A table of bulk modulus, lattice parameter a and Poisson's ratio for crystals of space group Pmm2 that contain sulfur

Here we present bulk modulus, lattice parameter a and Poisson's ratio for 10 crystals of space group Pmm2 that contain sulfur, all calculated with PBEsol in the unnamed plane-wave code.

| crystal | bulk modulus (GPa) | a (Å) | Poisson's ratio |
|---|---|---|---|
| BeCdSeS | 69.56 | 3.745 | 0.3156 |
| Mg3Cd3SeS5 | 78.55 | 3.780 | 0.2702 |
| MgZn5S6 | 74.67 | 3.817 | 0.3198 |
| InCuSeS | 69.63 | 3.991 | 0.3441 |
| ZnCdSeS | 63.26 | 4.000 | 0.3420 |
| ZnHgSeS | 62.87 | 4.010 | 0.3487 |
| MgCdSeS | 54.02 | 4.163 | 0.3635 |
| Hg4SeS3 | 57.81 | 4.198 | 0.3797 |
| CdHgSeS | 55.93 | 4.228 | 0.3753 |
| Zn3HgTe3S | 52.46 | 4.266 | 0.3148 |

The lattice parameter a and the bulk modulus broadly move in opposite directions: where the lattice parameter a is larger, the bulk modulus is mostly lower. An exception appears for MgZn5S6 and BeCdSeS, where MgZn5S6 has the larger lattice parameter a (3.817 Å against 3.745 Å) but a higher bulk modulus (74.67 GPa against 69.56 GPa). On average, the bulk modulus is 57.27 GPa for the 4 crystals that contain mercury and 68.28 GPa for the others.